Point defects in crystals that contain vanadium: maximum gap near the Fermi level and maximum atomic spin moment

Here are 10 point defects in crystals that contain vanadium with their maximum gap near the Fermi level and maximum atomic spin moment. The values were calculated with LDA, using CP2K. For the crystal structures, a relaxation with another method, PBEsol, was done first.

| crystal | crystal structure | defect | max. gap near the Fermi level (eV) | max. spin moment of an atom (μB) |
|---|---|---|---|---|
| V3Al3N8 | Pm | N vacancy (site 8 of 8), cell of 27 atoms | 0.8 | 0.501 |
| V2O5 | Pmmn | V vacancy, cell of 27 atoms | 0.4 | 0.583 |
| VGaC2 | R3m | V-on-Ga antisite, cell of 28 atoms | 0.7 | 0.000 |
| V2MnO6 | C2/m | O vacancy (site 3 of 3), cell of 26 atoms | 0.5 | 4.402 |
| MgV2O6 | C2/m | P-doped, cell of 54 atoms | 1.1 | 0.738 |
| V3Ga3N8 | Pm | Si-doped, cell of 28 atoms | 0.3 | 1.101 |
| Mg2VGaP4 | I-4 | Ga-on-V antisite, cell of 32 atoms | 0.3 | 0.000 |
| VTlO3 | Pbcm | H-doped, cell of 40 atoms | 2.2 | 0.907 |
| VTl3Se4 | I-43m | P-doped, cell of 32 atoms | 1.1 | 0.351 |
| K2V2MnO7 | P-42_1m | Ti-doped, cell of 24 atoms | 0.5 | 4.383 |

In this table the maximum atomic spin moment and the maximum gap near the Fermi level show no clear relation to each other.